# Results for crystals with the half-Heusler structure: bulk modulus, formation energy and elastic constant C44

The table lists the bulk modulus, formation energy and elastic constant C44 of 10 crystals with the half-Heusler structure, which I calculated with PBEsol in CP2K.

| crystal | bulk modulus (GPa) | formation energy (eV/atom) | C44 (GPa) |
|---|---|---|---|
| VFeP | 234.25 | -0.7725 | 128.13 |
| TaCoSi | 220.51 | -0.6717 | 123.94 |
| VCoSi | 210.82 | -0.5730 | 118.08 |
| NbCoSi | 207.80 | -0.6686 | 111.57 |
| TiNiGe | 159.25 | -0.7221 | 98.81 |
| LuNiSb | 105.73 | -0.8631 | 61.01 |
| VNiAs | 154.11 | -0.1949 | 48.20 |
| LiZnAs | 58.92 | -0.4710 | 47.47 |
| YPtAs | 114.09 | -1.1305 | 40.34 |
| YPtP | 122.13 | -1.1077 | 18.42 |

The highest elastic constant C44 I found is that of VFeP (128.13 GPa). The lowest elastic constant C44 is that of YPtP (18.42 GPa). Most crystals with a higher bulk modulus also have a higher elastic constant C44.

One exception is YPtP: its bulk modulus is higher than that of LuNiSb (122.13 GPa against 105.73 GPa), yet its elastic constant C44 is lower (18.42 GPa against 61.01 GPa). For the 3 crystals that contain silicon, the elastic constant C44 averages 117.86 GPa, while the others average 63.20 GPa. Along VCoSi 118.08 GPa, NbCoSi 111.57 GPa, TaCoSi 123.94 GPa, one element goes down a group of the periodic table, and the elastic constant C44 rises at some steps and falls at others.